Calculated change in volume per atom and distance to the site's neighbours for point defects in crystals that contain silicon

Here we have 9 point defects in crystals that contain silicon, and for each of them the change in volume per atom and distance to the site's neighbours as calculated with PET-OMAD-S. The calculations were run in UPET 0.3.1.

```
crystal	crystal structure	defect	change in volume (%)	mean distance to neighbours (Å)
Nb4SiC3	P6_3/mmc	12.5% Hf	1.350	2.213
Si9GeC2	Cm	Al-doped, cell of 24 atoms	0.539	1.967
Zr3Cu4Si2	P-62m	25% As	0.469	2.499
NaAlSi	P4/nmm	Ga-doped, cell of 24 atoms	0.036	2.564
Y2Al2SiGe	C2/m	25% As	0.001	2.863
WSiGe	Cm	Ga-doped, cell of 45 atoms	-0.038	2.669
Zn2SiGeN4	Pc	25% Al	-0.251	1.923
SiGe2Sn3	P3m1	12.5% P	-0.293	2.623
Si3Ge5Sn2	R3m	P-doped, cell of 30 atoms	-0.429	2.459
```

- The largest change in volume per atom in the table belongs to Nb4SiC3 with 12.5% Hf, at 1.350 %, and the smallest to P-doped Si3Ge5Sn2, at −0.429 %.
- Between the distance to the site's neighbours and the change in volume per atom there is no clear relation in this table.
- The mean change in volume per atom is −0.078 % for the 6 crystals that contain germanium and 0.618 % for all the others.